## Results for crystals that contain antimony: density, mean nearest-neighbour distance and formation energy

The following 14 crystals that contain antimony were calculated with r2SCAN. The program was VASP. The table shows their density, mean nearest-neighbour distance and formation energy. Unlike the other columns, the mean atomic mass requires no calculation. The formula determines it.

| crystal | density (g/cm³) | mean nearest-neighbour distance (Å) | formation energy (eV/atom) | mean atomic mass (u) |
|---|---|---|---|---|
| Si2Sb3AsO14 (P3) | 4.2 | 1.77 | −1.6860 | 36 |
| PdSbSe (P2_13) | 7.8 | 2.65 | −0.4498 | 102 |
| Li8Ag4Bi3Sb (P-43m) | 6.7 | 2.89 | −0.4360 | 77 |
| Al6Sb3As2P (Pm) | 3.8 | 2.51 | −0.4092 | 59 |
| Al3GaSb3P (R3m) | 4.2 | 2.52 | −0.3049 | 68 |
| Ga3Sb2As (Imm2) | 5.5 | 2.53 | −0.2869 | 88 |
| GaIn4Sb3As2 (Cm) | 5.6 | 2.65 | −0.2738 | 104 |
| MgGeSbAs (I2_12_12_1) | 4.4 | 2.56 | −0.2255 | 73 |
| In4BiSbP2 (R3m) | 5.7 | 2.64 | −0.1839 | 106 |
| Al3SbAs2 (Cmcm) | 4.9 | 2.62 | −0.1813 | 59 |
| Ga2B2SbAsN2 (Pm) | 5.8 | 1.82 | −0.1328 | 48 |
| Bi2SbTe3 (P-3m1) | 7.9 | 3.20 | −0.0197 | 154 |
| In2BSb3 (Imm2) | 5.8 | 2.49 | 0.0941 | 101 |
| AuSn8Sb (C222) | 7.6 | 2.93 | 0.1281 | 127 |

The mean atomic mass and the mean nearest-neighbour distance tend to rise together. Where the mean atomic mass is higher, the mean nearest-neighbour distance is mostly larger too. Compare In2BSb3 and Al3SbAs2. The mean atomic mass of In2BSb3 is higher, at 101 u against 59 u. Yet its mean nearest-neighbour distance is smaller: 2.49 Å against 2.62 Å. The mean nearest-neighbour distance spans a range from 1.77 Å for Si2Sb3AsO14 to 3.20 Å for Bi2SbTe3.